Calculated defect formation energy and maximum gap near the Fermi level of fluorine interstitials

The following table gives the defect formation energy and maximum gap near the Fermi level of 9 fluorine interstitials, as calculated with r2SCAN in the unnamed plane-wave code.

```
crystal	crystal structure	defect	defect formation energy (eV)	max. gap near the Fermi level (eV)
CsCl	CsCl type	F interstitial, cell of 33 atoms	-0.570	4.6
Sc4InN5	R-3m	F interstitial, cell of 31 atoms	0.880	1.2
Ca3SnSe4	Pmmm	F interstitial, cell of 33 atoms	-3.150	1.3
ZnF2	P4_2/mnm	F interstitial, cell of 25 atoms	1.174	3.2
HfSiC2	R3m	F interstitial, cell of 29 atoms	-1.368	1.6
LiF	rock salt	F interstitial, cell of 33 atoms	8.423	7.8
MgO	rock salt	F interstitial, cell of 55 atoms	2.378	2.8
SiC	wurtzite	F interstitial, cell of 49 atoms	2.178	2.7
Ga3Sb2As	Imm2	F interstitial, cell of 31 atoms	-1.994	0.3
```

The largest maximum gap near the Fermi level in the table was found for the F interstitial in LiF (7.8 eV), the smallest for the F interstitial in Ga3Sb2As (0.3 eV). A tendency was apparent for the defect formation energy to be higher in crystals whose maximum gap near the Fermi level was larger. A comparison of the F interstitial in CsCl and the F interstitial in SiC gave a contrary result: the F interstitial in CsCl had a larger maximum gap near the Fermi level (4.6 eV, against 2.7 eV for the F interstitial in SiC), but its defect formation energy was lower (-0.570 eV, against 2.178 eV). The defects were treated as neutral, and their energies referred to atoms exchanged with the pure elements.